For 11 crystals of space group P3m1 that contain tin, the lattice parameter a and density were computed with PW91, using VASP. The results are given in the table.

| crystal | a (Å) | density (g/cm³) |
|---|---|---|
| TaSnPbC | 3.3961 | 9.64 |
| ZrHfSnO6 | 3.5751 | 8.04 |
| VSnPbC | 3.5120 | 7.56 |
| TiSnPbC | 3.5170 | 7.37 |
| SiSnPbC | 3.4897 | 6.66 |
| GeSn4C3 | 3.7487 | 6.23 |
| Ge2Sn3C | 4.1348 | 5.59 |
| BaSnCO | 3.8311 | 5.58 |
| Si3Ge9Sn4 | 4.1981 | 4.78 |
| SiSn | 4.2961 | 4.33 |
| Si2GeSn | 4.1232 | 4.09 |

- Of all the crystals listed, SiSn has the largest lattice parameter a, at 4.2961 Å. The smallest value belongs to TaSnPbC, at 3.3961 Å.
- The lattice parameter a and the density tend to move in opposite directions here: a larger lattice parameter a usually comes with a lower density.
- The trend does not hold for ZrHfSnO6 and SiSnPbC. The lattice parameter a is 3.5751 Å for ZrHfSnO6 and 3.4897 Å for SiSnPbC, while the density is 8.04 g/cm³ and 6.66 g/cm³ respectively, so the density of ZrHfSnO6 is higher.
- The mean lattice parameter a is 3.4787 Å for the 4 crystals that contain lead and 3.9867 Å for all others.